We calculate the band gap and formation energy of 14 crystals of space group P1 with r2SCAN, using GPAW, and collect the values in the table below. The calculations do not produce the mean atomic mass. It comes directly from the chemical formula.

```
crystal         mean atomic mass (u)  band gap (eV)  formation energy (eV/atom)
Zr3Hf3O2                       105.1          0.000                       -1.50
Zn2SnPbSb2As2                  106.3          0.000                       -0.10
CdCu2GeTe4                     102.8          0.000                       -0.18
Si3Ge2SnPb2C4                   67.6          0.000                        0.62
In2CdTe4                       121.8          0.851                       -0.50
CdHg5Te6                       156.7          0.858                       -0.23
YAlIn2N4                        50.2          1.347                       -0.81
AlAgTeS                         73.6          1.534                       -0.64
MgZnCd2Se4                      78.8          1.552                       -0.94
Al3InAs2P2                      50.9          1.814                       -0.61
ZrZn4SiGeSnN8                   42.8          2.185                       -0.59
ZnCd3Si2Ge2O12                  39.8          2.772                       -1.82
Zn4Si3GeN8                      33.2          3.622                       -0.78
SiGeSO3                         30.1          4.237                       -1.84
```

Averaged over the 5 crystals that contain silicon, the band gap is 2.563 eV, compared with 0.884 eV for the rest. Where the band gap is larger, the mean atomic mass is mostly lower. Counter to this tendency, the mean atomic mass of CdHg5Te6 (156.7 u) is higher than that of CdCu2GeTe4 (102.8 u), even though the band gap of CdHg5Te6 is larger (0.858 eV vs 0.000 eV). A further exception is In2CdTe4. Compared with Si3Ge2SnPb2C4, it shows a larger band gap (0.851 eV versus 0.000 eV) but a mean atomic mass that is higher (121.8 u versus 67.6 u).